## Calculated Fermi velocity and density of states near the Fermi level of crystals of two elements

In this section we turn to 8 crystals of two elements, whose Fermi velocity and density of states near the Fermi level were calculated with HSE06 using VASP and are set out in the table below. The crystal structures used here had been relaxed beforehand with r2SCAN. Of the quantities in the table, only the mean atomic mass is not a calculated result, being given by the formula of each crystal.

```json
[
  {"crystal": "Ta3Ru (P4/mmm)", "mean atomic mass (u)": 161, "mean Fermi velocity (×10⁵ m/s)": 8.072, "DOS within 0.2 eV of the Fermi level (states/eV per atom)": 0.28},
  {"crystal": "AuSn (CsCl type)", "mean atomic mass (u)": 158, "mean Fermi velocity (×10⁵ m/s)": 14.870, "DOS within 0.2 eV of the Fermi level (states/eV per atom)": 0.36},
  {"crystal": "GaPt (CsCl type)", "mean atomic mass (u)": 132, "mean Fermi velocity (×10⁵ m/s)": 11.209, "DOS within 0.2 eV of the Fermi level (states/eV per atom)": 0.31},
  {"crystal": "Ag3Sn (Imm2)", "mean atomic mass (u)": 111, "mean Fermi velocity (×10⁵ m/s)": 11.128, "DOS within 0.2 eV of the Fermi level (states/eV per atom)": 0.25},
  {"crystal": "InAg3 (Cu3Au type)", "mean atomic mass (u)": 110, "mean Fermi velocity (×10⁵ m/s)": 14.619, "DOS within 0.2 eV of the Fermi level (states/eV per atom)": 0.25},
  {"crystal": "NbS (I4_1md)", "mean atomic mass (u)": 62, "mean Fermi velocity (×10⁵ m/s)": 5.859, "DOS within 0.2 eV of the Fermi level (states/eV per atom)": 0.44},
  {"crystal": "ZrSi (Cmcm)", "mean atomic mass (u)": 60, "mean Fermi velocity (×10⁵ m/s)": 6.269, "DOS within 0.2 eV of the Fermi level (states/eV per atom)": 0.20},
  {"crystal": "TiSi (Cmcm)", "mean atomic mass (u)": 38, "mean Fermi velocity (×10⁵ m/s)": 4.486, "DOS within 0.2 eV of the Fermi level (states/eV per atom)": 0.22}
]
```

Of the crystals listed, AuSn has the highest Fermi velocity, 14.870 ×10⁵ m/s, and TiSi the lowest, at 4.486 ×10⁵ m/s. The mean atomic mass and the Fermi velocity tend to go together: where the mean atomic mass is higher, the Fermi velocity is mostly higher as well. A departure from this tendency is seen for Ta3Ru and InAg3. Of the two, Ta3Ru has the higher mean atomic mass, 161 u compared with 110 u, whereas its Fermi velocity, 8.072 ×10⁵ m/s, is lower than the 14.619 ×10⁵ m/s of InAg3. With respect to mean atomic mass, Ta3Ru and AuSn are almost alike, at 161 u and 158 u, yet the Fermi velocity is 8.072 ×10⁵ m/s for the one and 14.870 ×10⁵ m/s for the other.